Using VASP, PBEsol calculations were carried out for 10 crystals of space group Ima2 that contain antimony. The table holds their calculated lattice parameter b and density.

\begin{tabular}{lrr}
\hline
crystal & b (Å) & density (g/cm³) \\
\hline
Al3BSbAs3 & 7.9234 & 4.2 \\
Al3GaSbAs3 & 8.2039 & 4.2 \\
Al2SbP & 8.2380 & 3.5 \\
Al3InSbAs3 & 8.3345 & 4.4 \\
Al2SbAs & 8.3870 & 4.0 \\
GaInSbAs & 8.6113 & 5.6 \\
AlInSbAs & 8.6502 & 4.9 \\
GaAlSb2 & 8.6854 & 4.9 \\
GaInSb2 & 8.9496 & 5.6 \\
InAlSb2 & 8.9664 & 5.0 \\
\hline
\end{tabular}

Of all entries, InAlSb2 gave the largest lattice parameter b (8.9664 Å) and Al3BSbAs3 the smallest (7.9234 Å). The lattice parameter b mostly rose with the density across the table. Against this, Al3BSbAs3 had a higher density than Al2SbP (4.2 g/cm³ and 3.5 g/cm³), while its lattice parameter b was smaller (7.9234 Å and 8.2380 Å). For the 5 entries that contain indium, the mean lattice parameter b came to 8.7024 Å. For the others it came to 8.2875 Å.